# Crystals that contain selenium: minimum direct gaps

Using PySCF at the B3PW91 level, the minimum direct gaps were obtained for 14 crystals that contain selenium. They are listed below. Structural relaxation had been carried out beforehand with PBE+D3(BJ). Unlike the other columns, the mean atomic mass comes directly from the formula.

```
crystal	structure	mean atomic mass (u)	minimum direct gap (eV)
Bi2Te2Se	R3m	150.43	1.061
SnSeS	P3m1	76.58	2.312
In2Se2S	P3m1	83.93	1.477
HfSeS	P3m1	96.51	2.855
WSeS	P6_3mc	98.29	2.726
MoTeSe	P6_3mc	100.84	2.255
WMoSe4	P-6m2	99.28	2.314
SnSeS	P6_3mc	76.58	2.017
InSe	P-6m2	96.90	1.351
WSe2	P6_3/mmc	113.93	2.609
Al4Te2SeS	P3m1	59.27	2.462
SnSeS	P2_1/m	76.58	2.004
SnSeS	P2/m	76.58	2.046
HfSe2	CdI2 type	112.14	2.619
```

No clear link between the mean atomic mass and the minimum direct gap can be seen here. Splitting the table, the 3 crystals that contain tungsten average 2.550 eV in minimum direct gap, while the others average 2.042 eV.